Using the unnamed code with PBEsol, we calculated the band gap and electron affinity of 7 films with (311) faces. The table summarises these values.

| crystal | crystal structure | film | band gap (eV) | electron affinity (eV) |
|---|---|---|---|---|
| Li9CuO5(311) | – | 14 Å, Cu at the surface | 1.92 | 1.3 |
| Si(311) | diamond | 16.4 Å, H-capped | 0.79 | 4.0 |
| Cu2O(311) | Pn-3m | 3.8 Å | 0.46 | 4.5 |
| Li9AgO5(311) | – | 14 Å, Ag at the surface | 1.11 | 3.7 |
| NaLi9O5(311) | – | 14 Å, Na at the surface | 1.57 | 1.3 |
| Li2O(311) | – | 14 Å, Li at the surface | 2.77 | 1.4 |
| CaF2(311) | fluorite | 21.2 Å | 5.93 | 1.4 |

There is a general tendency for the electron affinity to be smaller in crystals whose band gap is larger. Compare Li2O(311) with NaLi9O5(311). Although the band gap of Li2O(311) (2.77 eV) is larger than that of NaLi9O5(311) (1.57 eV), the electron affinity of Li2O(311) (1.4 eV) is larger than that of NaLi9O5(311) (1.3 eV). The largest band gap in the table belongs to CaF2(311) (5.93 eV). The smallest band gap belongs to Cu2O(311) (0.46 eV).